I ran PBEsol calculations in CP2K for 6 crystals of space group P-3m1 that contain oxygen. The table gives their band gaps. Before these calculations, the structures were relaxed with r2SCAN. Unlike the other columns, the mean atomic mass is fixed by the formula. Band gaps calculated with PBEsol are usually smaller than measured ones. One limit applies to the whole list. The calculations do not show whether the crystals can be made, and some are only on paper.

```
crystal	band gap (eV)	mean atomic mass (u)
K2BaMgP2O8	5.358	31
K3NaSe2O8	3.885	30
Ca3HfTi2O9	2.278	36
Sr3HfTi2O9	2.203	45
Ba3HfTi2O9	2.128	55
HfTi2Pb3O9	1.916	69
```

Band gap and mean atomic mass mostly move in opposite directions. Where the band gap is larger, the mean atomic mass is usually lower. Compare K2BaMgP2O8 with K3NaSe2O8. K2BaMgP2O8 has the larger band gap of the two, 5.358 eV against 3.885 eV. Its mean atomic mass is still higher, 31 u against 30 u.